**Computed volume per atom and effective electron mass of crystals that contain sodium**

We calculated the volume per atom and effective electron mass of 8 crystals that contain sodium. The method was PBEsol, and the program was GPAW. The results are in the table.

```
crystal            volume per atom (Å³)  electron mass (mₑ)
Na3YF6 (Fm-3m)                    16.09               0.602
RbNa2BiI6 (Fm-3m)                 52.00               0.476
Na5CuSb2 (R-3m)                   26.08               0.475
K7NaS4 (P-43m)                    31.49               0.348
Na5LiS6 (Amm2)                    21.03               0.333
NaAlTe2 (I4/mcm)                  27.85               0.278
KNaNbBiO6 (F-43m)                 13.25               0.265
Na5AgTe3 (P-62m)                  32.23               0.165
```

Of all the crystals, Na3YF6 reached the largest effective electron mass: 0.602 mₑ. Na5AgTe3 had the smallest effective electron mass: 0.165 mₑ. Knowing the effective electron mass did not help to predict the volume per atom here. The two were not clearly related.